# Crystals that contain vanadium: mean nearest-neighbour distance and minimum direct gap

Listed are 15 crystals that contain vanadium. For each, mean nearest-neighbour distance and minimum direct gap were calculated with PBEsol, using VASP 6.6.1.

| crystal | mean nearest-neighbour distance (Å) | minimum direct gap (eV) |
|---|---|---|
| Cs2LiVO4 (Cmc2_1) | 2.0731 | 4.034 |
| ScVO4 (Cmcm) | 1.7695 | 2.998 |
| BiVO4 (I4_1/amd) | 1.8279 | 2.503 |
| VBi2AsO8 (I-4) | 1.8434 | 2.288 |
| ScV2GaO8 (P-1) | 1.8092 | 2.122 |
| Na2VNO6 (R32) | 1.6274 | 2.101 |
| YV2AlO8 (I-4) | 1.7994 | 2.061 |
| Li4YVO6 (C2) | 1.9668 | 1.879 |
| VInO4 (I4_1/a) | 1.8158 | 1.681 |
| V2O5 (C2/c) | 1.7024 | 1.400 |
| K2VAgSe4 (Fddd) | 2.5932 | 1.058 |
| V3Ga3N8 (Pm) | 1.8209 | 0.922 |
| VGaO4 (P-42_1m) | 1.8128 | 0.868 |
| Ta3VSe16I2 (F222) | 2.5090 | 0.267 |
| VAlO4 (Cmmm) | 1.8667 | 0.146 |

The largest value of minimum direct gap belongs to Cs2LiVO4 (4.034 eV), the smallest to VAlO4 (0.146 eV). No clear dependence of minimum direct gap on mean nearest-neighbour distance is apparent in these data.